**Summary of band gap, ionisation energy and electron affinity for films that contain magnesium**

The following table gives the band gap, ionisation energy and electron affinity of 13 films that contain magnesium, as calculated in GPAW with PBE0@PBE. Structural relaxation was done in advance with r2SCAN, and these calculations start from the relaxed structures.

```
crystal             crystal structure    film  band gap (eV)  ionisation energy (eV)  electron affinity (eV)
BaMgC2O6(11-20)                  R-3m   7.5 Å           6.50                    8.21                   1.713
MgO(001)                    rock salt   6.3 Å           5.77                    6.88                   1.116
MgGeO2(001)                      Pnma   5.0 Å           4.75                    7.08                   2.327
MgBeSe2(11-20)                   P3m1  11.6 Å           4.59                    6.75                   2.160
Mg3Se2S(11-20)                   P3m1   8.3 Å           4.57                    7.29                   2.712
MgSb2O6(100)                 P4_2/mnm   4.7 Å           4.22                    9.77                   5.555
MgZnSe2(11-20)                   P3m1   6.2 Å           4.18                    7.01                   2.830
MgCdSeS(11-20)                   P3m1   8.3 Å           3.74                    7.04                   3.297
Mg3Zn2CdTe6(10-10)               P31m  20.1 Å           3.15                    6.34                   3.188
Mg5Te3Se2(100)                   C2/m   4.6 Å           2.95                    6.27                   3.314
Mg3P2(111)                      Pn-3m   7.0 Å           2.79                    4.99                   2.197
MgTe(110)                   rock salt   8.4 Å           2.27                    5.69                   3.423
Mg3SnPb2Se6(010)                 C2/m  12.4 Å           2.01                    4.97                   2.965
```

In most cases, a higher ionisation energy goes together with a larger band gap. Compare MgSb2O6(100) and MgO(001): the ionisation energy is higher for MgSb2O6(100) (9.77 eV as opposed to 6.88 eV), yet the band gap of MgSb2O6(100) is smaller, at 4.22 eV against 5.77 eV.